Using UPET 0.3.1 with PET-OMat-S, the volume per atom, elastic constant C44 and elastic constant C12 of 15 crystals that contain zinc were calculated, and they are listed in the following table.

| crystal | volume per atom (Å³) | C44 (GPa) | C12 (GPa) |
|---|---|---|---|
| Hf2ZnC (P6_3/mmc) | 16.5 | 51.0 | 78.63 |
| Zn4Se3S (P3m1) | 22.8 | 24.0 | 41.77 |
| Zn5FeTe6 (P3m1) | 29.5 | 14.9 | 32.43 |
| ZnCd2HgS4 (P3m1) | 24.9 | 16.7 | 43.85 |
| Zr2HfZn (Heusler) | 20.5 | 65.6 | 94.29 |
| Zn2TeSe (P-4m2) | 26.5 | 31.2 | 19.50 |
| LaZn2Re (P4/mmm) | 19.1 | 40.6 | 109.05 |
| La2Zn6Sn3 (P-62m) | 22.4 | 31.0 | 45.10 |
| MnZnCd2O4 (P3m1) | 15.1 | 22.6 | 80.38 |
| MnZn5O6 (P3m1) | 12.7 | 34.1 | 101.43 |
| Mn2ZnPd (P4/mmm) | 14.7 | 75.4 | 128.44 |
| Zn3Cd5Se7S (R3m) | 27.0 | 16.4 | 34.29 |
| Zn4TeSe3 (P-43m) | 25.1 | 35.0 | 40.55 |
| ZnTe (zinc blende) | 29.5 | 26.3 | 33.51 |
| ZnS (wurtzite) | 20.2 | 30.1 | 54.38 |

The elastic constant C12 and the volume per atom tend to move in opposite directions: a higher elastic constant C12 usually goes with a smaller volume per atom. Zr2HfZn goes against this tendency: its elastic constant C12 is higher than that of Hf2ZnC (94.29 GPa against 78.63 GPa), yet its volume per atom is larger (20.5 Å³ against 16.5 Å³).